Effective electron mass, minimum direct gap and effective hole mass of crystals that contain tellurium

For 16 crystals that contain tellurium, the effective electron mass, minimum direct gap and effective hole mass were calculated with LAK using VASP 6.6.1. The results are given in the table. Atomic positions and cell parameters were taken from earlier relaxations with r2SCAN.

| crystal | electron mass (mₑ) | minimum direct gap (eV) | hole mass (mₑ) |
|---|---|---|---|
| ZnHgTeSe (P3m1) | 0.042 | 0.32 | 0.12 |
| Cd4HgTe5 (I-4) | 0.077 | 0.94 | 0.18 |
| Zn4HgTe5 (I-4) | 0.102 | 1.45 | 0.21 |
| Zn2CdTe3 (Cmc2_1) | 0.116 | 1.79 | 0.29 |
| Cd5Te4S (R3m) | 0.127 | 0.87 | 0.25 |
| Mg2Cd3Te5 (R3m) | 0.144 | 1.77 | 0.34 |
| ZnAlSbTe (R3m) | 0.163 | 1.86 | 0.22 |
| ScGe4Bi3Te10 (Pm) | 0.164 | 0.44 | 0.17 |
| Mg3Zn5Te8 (Pm) | 0.169 | 2.28 | 0.38 |
| Zn5Te4S (R3m) | 0.202 | 1.14 | 0.28 |
| Mg4HgTe5 (I-4) | 0.231 | 2.33 | 0.42 |
| Mg8Te7Se (Pmm2) | 0.253 | 3.06 | 0.50 |
| Mg5Te4S (R3m) | 0.303 | 2.67 | 0.56 |
| ScAlCdTe4 (I-4) | 0.457 | 1.94 | 1.12 |
| AlInCdTe4 (I-4) | 0.500 | 2.02 | 0.32 |
| Be4HgTe5 (I-4) | 1.339 | 2.60 | 0.30 |

With 3.06 eV, the minimum direct gap of Mg8Te7Se is the largest in the set. With 0.32 eV, that of ZnHgTeSe is the smallest. Crystals with a larger effective hole mass tend to have a larger minimum direct gap, although not without exception.

ScAlCdTe4 and Be4HgTe5 do not follow this trend. ScAlCdTe4 has the larger effective hole mass (1.12 mₑ against 0.30 mₑ), but its minimum direct gap is smaller (1.94 eV against 2.60 eV). A mean minimum direct gap of 2.42 eV is found for the 5 crystals that contain magnesium, and one of 1.40 eV for the rest. Synthesizability is not addressed by calculations of this type, and some of these crystals are hypothetical.